The mean nearest-neighbour distance and surface energy of 10 films with (110) faces were calculated with PET-OMAD-S in UPET, and the results are collected in the following table.

```
crystal       crystal structure    film  mean nearest-neighbour distance (Å)  surface energy (J/m²)
HfTa2C3(110)             I4/mmm   4.5 Å                                2.143                   1.83
WGe2(110)                I4/mmm   9.5 Å                                2.600                   1.68
Hf2CN(110)               P4/mmm   9.1 Å                                2.208                   1.65
BAs(110)            zinc blende   6.8 Å                                2.018                   1.61
ZrHfCN(110)              P4/mmm   4.6 Å                                2.160                   1.60
NbBO4(110)             I4_1/amd   4.4 Å                                1.578                   1.42
Ti2ZnSn(110)               Pmmm  11.8 Å                                2.780                   1.33
ZrHfSi2(110)             P4/mmm  13.3 Å                                2.623                   1.22
Si2Sn(110)             I4_1/amd   8.7 Å                                2.487                   1.13
LiCuO(110)               I4/mmm  12.0 Å                                1.867                   0.42
```

A comparison of the mean nearest-neighbour distance and surface energy columns reveals no consistent trend. With 2.780 Å, Ti2ZnSn(110) has the largest mean nearest-neighbour distance of all entries, whereas the mean nearest-neighbour distance of NbBO4(110), 1.578 Å, is the smallest.